This table gives calculated values of the density of states near the Fermi level and volume per atom for 8 crystals of space group P-3m1 that contain nickel. The calculations used PBEsol as implemented in CP2K. The mean atomic mass requires no calculation beyond the formula, so it is not a computed result.

```json
[
  {"crystal": "Ni2Pd", "DOS within 0.2 eV of the Fermi level (states/eV per atom)": 1.6, "mean atomic mass (u)": 74.6, "volume per atom (Å³)": 12.2},
  {"crystal": "FeNiSe2", "DOS within 0.2 eV of the Fermi level (states/eV per atom)": 1.1, "mean atomic mass (u)": 68.1, "volume per atom (Å³)": 14.5},
  {"crystal": "FeNiTe2", "DOS within 0.2 eV of the Fermi level (states/eV per atom)": 1.0, "mean atomic mass (u)": 92.4, "volume per atom (Å³)": 17.8},
  {"crystal": "CoNiSe2", "DOS within 0.2 eV of the Fermi level (states/eV per atom)": 0.9, "mean atomic mass (u)": 68.9, "volume per atom (Å³)": 14.6},
  {"crystal": "LiNiSn2", "DOS within 0.2 eV of the Fermi level (states/eV per atom)": 0.4, "mean atomic mass (u)": 75.8, "volume per atom (Å³)": 19.8},
  {"crystal": "NiCuSb2", "DOS within 0.2 eV of the Fermi level (states/eV per atom)": 0.4, "mean atomic mass (u)": 91.4, "volume per atom (Å³)": 18.5},
  {"crystal": "Ga3Ni2", "DOS within 0.2 eV of the Fermi level (states/eV per atom)": 0.3, "mean atomic mass (u)": 65.3, "volume per atom (Å³)": 13.6},
  {"crystal": "Co2NiSi6", "DOS within 0.2 eV of the Fermi level (states/eV per atom)": 0.2, "mean atomic mass (u)": 38.3, "volume per atom (Å³)": 12.7}
]
```

On the whole, the mean atomic mass and the volume per atom rise together: where the mean atomic mass is higher, the volume per atom is mostly larger too. The trend does not hold everywhere. Compared with FeNiSe2, Ni2Pd has a higher mean atomic mass (74.6 u against 68.1 u), but its volume per atom is smaller (12.2 Å³ against 14.5 Å³). The same holds for FeNiTe2 and LiNiSn2: although FeNiTe2 has a higher mean atomic mass, 92.4 u compared with 75.8 u, its volume per atom (17.8 Å³) is smaller than that of LiNiSn2 (19.8 Å³). Although their mean atomic mass is almost identical, at 74.6 u for Ni2Pd and 75.8 u for LiNiSn2, the two differ clearly in volume per atom, with 12.2 Å³ and 19.8 Å³.